# Formation energies in crystals that contain barium

Here we compare 11 crystals that contain barium. We calculate their formation energies with PBEsol, using VASP. The formula gives the mean atomic mass directly, independent of the calculations.

\begin{tabular}{lrrr}
\hline
crystal & structure & formation energy (eV/atom) & mean atomic mass (u) \\
\hline
BaCaPb4 & Pnma & -0.42 & 168 \\
BaCd2Sb2 & Cmc2\_1 & -0.45 & 121 \\
Ba2Mg4PbSb3 & P-4m2 & -0.57 & 94 \\
Ba2Ca2HgPd3O8 & P4/mmm & -1.67 & 63 \\
BaGe2PbO6 & Fm-3m & -1.86 & 59 \\
BaZrS3 & Pnma & -1.88 & 65 \\
Ba2InAsO6 & P4/mmm & -2.04 & 56 \\
Ba2BeO3 & Cmce & -2.72 & 55 \\
Ba2TiNbO6 & P-3m1 & -2.93 & 51 \\
Ba2Zr3PbO9 & P4/mmm & -3.10 & 60 \\
BaSrTi2O6 & Fm-3m & -3.24 & 42 \\
\hline
\end{tabular}

Of all entries, BaCaPb4 shows the highest formation energy (−0.42 eV/atom), while BaSrTi2O6 shows the lowest formation energy (−3.24 eV/atom). On the whole, the crystals with the higher formation energy also have the higher mean atomic mass. Ba2InAsO6 and Ba2Zr3PbO9 break the tendency. The formation energy is higher for Ba2InAsO6 (−2.04 eV/atom, against −3.10 eV/atom), while the mean atomic mass is lower for Ba2InAsO6 (56 u, against 60 u). Splitting the table, we find a mean formation energy of −2.51 eV/atom among the 7 crystals that contain oxygen and −0.83 eV/atom among the remaining ones.